## Calculated bulk modulus and volume per atom of crystals that contain tin

The table below lists the bulk modulus and volume per atom of 21 crystals that contain tin, all calculated with SevenNet-0 in SevenNet.

| crystal | structure | bulk modulus (GPa) | volume per atom (Å³) |
|---|---|---|---|
| SiGeSn2O8 | Cmmm | 216.8 | 10.69 |
| Mg5SnO6 | C2/m | 134.8 | 10.87 |
| SnSiO4 | I4_1/amd | 193.8 | 11.08 |
| WGe2SnO8 | P2/m | 204.7 | 11.11 |
| HfSiSn2O8 | Cmm2 | 202.2 | 11.37 |
| ZrSiGeSnO8 | I-4m2 | 187.0 | 11.69 |
| Hf2GeSnO8 | P2/m | 190.8 | 11.92 |
| SrTi2SnO6 | Fm-3m | 167.6 | 12.29 |
| Ti2SnPbO6 | Fm-3m | 171.3 | 12.43 |
| ZnSnO3 | C2/m | 114.9 | 12.75 |
| CeSnO4 | C2/c | 138.3 | 13.38 |
| SrCaSn2O6 | P4/mmm | 142.8 | 13.67 |
| BaCaSn2O6 | Fm-3m | 139.6 | 14.10 |
| Ba4Sn3PbO12 | Im-3m | 123.8 | 15.14 |
| NiPd2Sn | Pmmn | 161.5 | 15.48 |
| Ti5SnP6 | C2/m | 99.9 | 16.36 |
| CaCuAuSn2 | P-1 | 56.1 | 23.28 |
| Sr2Ca4GeSnO2 | Cmmm | 50.3 | 23.76 |
| La4SnPb3O4 | I4mm | 51.2 | 24.87 |
| Ge9Sn | R3m | 42.1 | 25.01 |
| Si5Sn7 | Cm | 48.5 | 28.85 |

Of all entries, SiGeSn2O8 shows the highest bulk modulus and Ge9Sn the lowest. In most cases, a crystal with a higher bulk modulus than another has a smaller volume per atom. An example of an exception is provided by Ti2SnPbO6 and Mg5SnO6. The bulk modulus is higher for Ti2SnPbO6 (171.3 GPa) than for Mg5SnO6 (134.8 GPa), but the volume per atom is larger for Ti2SnPbO6, at 12.43 Å³ against 10.87 Å³. Averaged over the 16 crystals that contain oxygen, the bulk modulus is 151.9 GPa, while the remaining crystals average 81.6 GPa.